Calculated lattice parameter a and band gap on the k-point mesh of crystals of space group P2_1 that contain fluorine

For 10 crystals of space group P2_1 that contain fluorine, the lattice parameter a and band gap on the k-point mesh were obtained from PBE+U calculations in VASP 6.6.1 and are collected in the following table. Zero stands for any gap under 0.1 eV.

| crystal | a (Å) | gap on the k-point mesh (eV) |
|---|---|---|
| CrAgOF3 | 5.513 | 0.0 |
| Ba2MnCuF9 | 5.655 | 0.4 |
| Ba2NiPdF9 | 5.858 | 0.7 |
| NaMnOF3 | 5.382 | 0.9 |
| Sr2Fe2F9 | 5.771 | 1.6 |
| HfVF7 | 5.461 | 3.1 |
| HfCrF7 | 5.453 | 3.3 |
| Ca2MnGaF9 | 5.713 | 3.9 |
| Sr2GaNiF9 | 5.598 | 4.9 |
| GdHfF7 | 6.141 | 6.7 |

Within this set, the band gap on the k-point mesh and the lattice parameter a appear to be unrelated. Of all entries, GdHfF7 shows the largest band gap on the k-point mesh (6.7 eV) and CrAgOF3 the smallest (0.0 eV). When the crystals are grouped, the 3 that contain hafnium show a mean band gap on the k-point mesh of 4.4 eV, while the remainder show 1.8 eV.